Table of density, net spin moment per atom and mean nearest-neighbour distance for crystals of four elements

What follows are calculated density, net spin moment per atom and mean nearest-neighbour distance for 11 crystals of four elements. I did the calculations in the unnamed code at the PBEsol level. The mean atomic mass I list is simply worked out from the formula of each crystal.

| crystal | density (g/cm³) | net moment per atom (μB) | mean atomic mass (u) | mean nearest-neighbour distance (Å) |
|---|---|---|---|---|
| LaAl2FeO6 (I-42m) | 5.73 | 0.50 | 34.5 | 1.961 |
| AlInCu2O5 (P6_3/mmc) | 5.75 | 0.21 | 38.8 | 1.932 |
| VCuHI2 (P2/m) | 5.98 | 0.00 | 73.9 | 2.357 |
| Ti2VWO8 (Cmmm) | 6.05 | 0.22 | 38.2 | 1.932 |
| Sr2CaRu3O9 (P4/mmm) | 6.20 | 0.33 | 44.2 | 2.102 |
| LaCeAl2Sn2 (P-6m2) | 6.29 | 0.17 | 95.1 | 2.855 |
| BaLaFe2O6 (R32) | 7.06 | 0.65 | 48.4 | 2.072 |
| MgMnW2O8 (P-1) | 7.20 | 0.42 | 47.9 | 1.881 |
| Ta2NbVO8 (Imm2) | 7.76 | 0.25 | 52.8 | 1.990 |
| LaLuFe2O6 (R32) | 8.06 | 0.58 | 52.2 | 1.999 |
| Co2CuAg3Sn2 (P-4m2) | 10.09 | 0.18 | 92.8 | 2.685 |

Of all the crystals here, LaCeAl2Sn2 has the largest mean nearest-neighbour distance, 2.855 Å, and MgMnW2O8 the smallest mean nearest-neighbour distance, 1.881 Å. I see a general trend: a larger mean nearest-neighbour distance usually comes with a higher mean atomic mass. An exception I noticed is LaAl2FeO6: its mean nearest-neighbour distance of 1.961 Å is above the 1.881 Å of MgMnW2O8, but its mean atomic mass, 34.5 u, is lower than the 47.9 u I get for MgMnW2O8. The same happens with Sr2CaRu3O9 and Ta2NbVO8. The mean nearest-neighbour distance is 2.102 Å for Sr2CaRu3O9 and 1.990 Å for Ta2NbVO8, so the mean nearest-neighbour distance of Sr2CaRu3O9 is larger, and still the mean atomic mass of Sr2CaRu3O9 (44.2 u) is lower than that of Ta2NbVO8 (52.8 u).